### Calculated density, mean nearest-neighbour distance, net spin moment per atom and formation energy of crystals that contain lanthanum

The density, mean nearest-neighbour distance, net spin moment per atom and formation energy of 7 crystals that contain lanthanum are listed below. They were computed with the unnamed code, using PBEsol.

| crystal | structure | density (g/cm³) | mean nearest-neighbour distance (Å) | net moment per atom (μB) | formation energy (eV/atom) |
|---|---|---|---|---|---|
| LaDyNi2C4 | Amm2 | 7.688 | 1.837 | 0.586 | -0.35 |
| LaFe2PbO6 | R32 | 8.270 | 2.043 | 0.641 | -1.87 |
| La3Gd3Ga2O10 | Fmm2 | 7.527 | 2.155 | 1.167 | -2.80 |
| La2FeSnS6 | Fm-3m | 5.156 | 2.468 | 0.172 | -1.04 |
| LaYCo4Au4As4 | Pm | 10.991 | 2.496 | 0.082 | -0.35 |
| LaTbFeCo3 | R3m | 9.867 | 2.562 | 1.573 | -0.12 |
| LaGdY10 | Cm | 5.200 | 3.491 | 0.654 | 0.01 |

The density ranges from 5.156 g/cm³ for La2FeSnS6 to 10.991 g/cm³ for LaYCo4Au4As4. Knowing the density of a crystal here says little about its formation energy.